# Table of lattice parameter a and band gap for crystals of space group P-4m2

This page collects calculated lattice parameter a and band gap for 10 crystals of space group P-4m2. The calculations used AM05 in Quantum ESPRESSO.

| crystal | a (Å) | band gap (eV) |
|---|---|---|
| HfTiO4 | 3.4674 | 2.505 |
| Ga4As3P | 3.9682 | 0.738 |
| GaInP2 | 3.9937 | 0.905 |
| HfSnO4 | 3.5580 | 1.925 |
| MgCdTe2 | 4.6042 | 1.462 |
| MgCdSe2 | 4.2803 | 1.456 |
| GaInAs2 | 4.1533 | 0.000 |
| Li2MnCoP2 | 3.6544 | 0.000 |
| Cd2TeSe | 4.4790 | 0.429 |
| Si3Ge | 3.8847 | 0.305 |

The largest lattice parameter a in the table belongs to MgCdTe2, at 4.6042 Å. The smallest belongs to HfTiO4, at 3.4674 Å. Sorting by band gap does not bring any clear order into the lattice parameter a. The 3 crystals that contain cadmium have a mean lattice parameter a of 4.4545 Å. The others average 3.8114 Å.